### Results for point defects in crystals that contain nickel: maximum shift of a host atom, outward shift of the neighbours and density of states near the Fermi level

The table below lists the maximum shift of a host atom, outward shift of the neighbours and density of states near the Fermi level of 13 point defects in crystals that contain nickel, all of which I calculated with PBE in VASP.

```
crystal    crystal structure                                              defect  max. shift of a host atom (Å)  mean outward shift of neighbours (Å)  DOS within 0.4 eV of the Fermi level (states/eV per atom)
NiAs2                   Pa-3                 Ni-on-As antisite, cell of 24 atoms                           0.69                                 −0.11                                                       0.41
Al2NiAgRu               I4mm                 Al-on-Ru antisite, cell of 25 atoms                           0.14                                  0.07                                                       0.41
Al2NiCu               P4/mmm                 Cu-on-Al antisite, cell of 32 atoms                           0.11                                 −0.01                                                       0.28
Co2NiSi6               P-3m1                        Ni vacancy, cell of 35 atoms                           0.10                                 −0.08                                                       0.28
BeAl2Ni3                Cmmm  Be-on-Ni antisite (12-fold site), cell of 24 atoms                           0.09                                  0.00                                                       0.42
NiB                     Cmcm                        Ni vacancy, cell of 23 atoms                           0.09                                  0.00                                                       0.34
CoNi3Si8                Cmmm   Si-on-Ni antisite (site 1 of 2), cell of 24 atoms                           0.09                                  0.08                                                       0.28
Al3Co2Ni               P-3m1                        Co vacancy, cell of 35 atoms                           0.08                                 −0.06                                                       0.52
In2Ni3S2                R-3m          In vacancy (8-fold site), cell of 27 atoms                           0.06                                  0.05                                                       0.50
Ti2Ni           antifluorite                 Ti-on-Ni antisite, cell of 24 atoms                           0.06                                  0.06                                                       1.62
Al4Ni                   R-3m          Al vacancy (3-fold site), cell of 34 atoms                           0.05                                  0.04                                                       0.43
Al2NiRu               P4/mmm                        Ru vacancy, cell of 31 atoms                           0.05                                 −0.02                                                       0.43
NiPtSi                 I-4m2                 Ni-on-Si antisite, cell of 24 atoms                           0.04                                  0.04                                                       0.55
```

There is a rough trend in the table. The crystals with a larger maximum shift of a host atom usually have a lower density of states near the Fermi level. For the Ni-on-As antisite in NiAs2 and the Si-on-Ni antisite in CoNi3Si8, the relation is reversed. The maximum shift of a host atom of the Ni-on-As antisite in NiAs2 is larger (0.69 Å against 0.09 Å), but its density of states near the Fermi level is higher (0.41 states/eV per atom against 0.28 states/eV per atom).